This table gives calculated band gaps for 11 crystals that contain bromine. The calculations used PBE and were run in GPAW. The crystal structures were relaxed beforehand with PBEsol. The mean atomic mass is not a calculated result but follows directly from the chemical formula.

```json
[
  {"crystal": "CuBr (P6_3/mmc)", "mean atomic mass (u)": 71.7, "band gap (eV)": 0.35},
  {"crystal": "LiAg2BrCl2 (P3m1)", "mean atomic mass (u)": 62.2, "band gap (eV)": 1.73},
  {"crystal": "CsRbPb2Br6 (P4/mmm)", "mean atomic mass (u)": 111.2, "band gap (eV)": 1.49},
  {"crystal": "Cs2LiSbBr6 (P4/mmm)", "mean atomic mass (u)": 87.4, "band gap (eV)": 0.15},
  {"crystal": "Li2BrCl (P3m1)", "mean atomic mass (u)": 32.3, "band gap (eV)": 5.22},
  {"crystal": "TlBr (CsCl type)", "mean atomic mass (u)": 142.1, "band gap (eV)": 1.69},
  {"crystal": "Ag2PdBr4 (P4/mmm)", "mean atomic mass (u)": 91.7, "band gap (eV)": 0.16},
  {"crystal": "Ga2PBr (P4/mmm)", "mean atomic mass (u)": 62.6, "band gap (eV)": 0.00},
  {"crystal": "Cs2AgBiBr6 (Fm-3m)", "mean atomic mass (u)": 106.2, "band gap (eV)": 1.15},
  {"crystal": "LiVBr4 (I4_1md)", "mean atomic mass (u)": 62.9, "band gap (eV)": 0.00},
  {"crystal": "Mg2AlTlBr8 (Cmmm)", "mean atomic mass (u)": 76.6, "band gap (eV)": 0.99}
]
```

For the crystals listed, the band gap varies without any clear dependence on the mean atomic mass.